### Crystals that contain selenium: band gaps

This page collects calculated band gaps for 8 crystals that contain selenium. The calculations used LDA as implemented in Elk. Structures come from an earlier relaxation with rev-vdW-DF2. Unlike the other columns, the mean atomic mass needs no calculation and follows from the formula.

```
crystal	band gap (eV)	mean atomic mass (u)
WSeS (P3m1)	0.77	98.3
Mo2SeS3 (P3m1)	0.72	61.2
GeSnSe2 (Pmn2_1)	0.43	87.3
PbSe (rock salt)	0.26	143.1
GeSe (rock salt)	0.00	75.8
TiSiSe2 (Pmm2)	0.00	58.5
WSnSe4 (P-6m2)	0.00	103.1
SnSe (rock salt)	0.00	98.8
```

The mean atomic mass varies without a clear pattern when the crystals are ordered by band gap.